Calculated longitudinal speed of sound, transverse speed of sound and Young's modulus for 8 crystals of three elements follow. Method: vdW-DF2, program: VASP.

\begin{tabular}{lrrrr}
\hline
crystal & structure & longitudinal speed of sound (km/s) & transverse speed of sound (km/s) & Young's modulus (GPa) \\
\hline
MnCoF6 & R-3 & 4.530 & 2.89 & 73.67 \\
MnNiF6 & R-3 & 4.758 & 3.02 & 83.05 \\
LiBS2 & I-42d & 7.465 & 4.30 & 102.19 \\
Ti2CoW & P4/mmm & 5.035 & 2.46 & 148.09 \\
Mg4SeO3 & Pm-3m & 7.454 & 4.52 & 173.68 \\
Si7PbC8 & F-43m & 9.151 & 5.85 & 346.34 \\
Si7SnC8 & F-43m & 10.284 & 6.62 & 370.10 \\
Si7GeC8 & F-43m & 11.141 & 7.26 & 407.95 \\
\hline
\end{tabular}

- Young's modulus and longitudinal speed of sound tend to rise together: where Young's modulus is higher, longitudinal speed of sound is usually higher.
- Ti2CoW and LiBS2 go against this tendency. Ti2CoW has the higher Young's modulus (148.09 GPa against 102.19 GPa), yet its longitudinal speed of sound is lower: 5.035 km/s against 7.465 km/s.
- Mean Young's modulus: 374.80 GPa for the 3 crystals that contain carbon, 116.14 GPa for the rest.